This table gathers maximum gap near the Fermi level and distance to the site's neighbours for 6 silicon-doped crystals. All of them came from PBE calculations run in the unnamed plane-wave code.

| crystal | crystal structure | defect | max. gap near the Fermi level (eV) | mean distance to neighbours (Å) |
|---|---|---|---|---|
| Al6GaAs2P5 | R3m | Si-doped, cell of 42 atoms | 0.89 | 2.44 |
| GaInP2 | Pmn2_1 | Si-doped, −2.25% biaxial strain in the (001) plane, cell of 32 atoms | 0.81 | 2.30 |
| Ti4Bi2O11 | C2/m | Si-doped, cell of 34 atoms | 1.64 | 2.23 |
| Al3Ga5N8 | P3m1 | Si-doped, cell of 48 atoms | 2.18 | 1.79 |
| AlGa3O6 | Cm | Si-doped, cell of 30 atoms | 2.41 | 1.67 |
| Li2GeO3 | Cmc2_1 | Si-doped, cell of 36 atoms | 3.72 | 1.66 |

The distance to the site's neighbours and the maximum gap near the Fermi level tended to move in opposite directions in this table. One exception was Si-doped Al6GaAs2P5 compared with Si-doped GaInP2. Its distance to the site's neighbours was larger, at 2.44 Å versus 2.30 Å, but its maximum gap near the Fermi level, at 0.89 eV, was larger than the 0.81 eV of Si-doped GaInP2. The mean maximum gap near the Fermi level was 2.59 eV for the 3 crystals that contain oxygen and 1.29 eV for the remainder. Similar distances to the site's neighbours did not mean similar maximum gaps near the Fermi level: Si-doped AlGa3O6 and Si-doped Li2GeO3 had 1.67 Å and 1.66 Å, but 2.41 eV and 3.72 eV.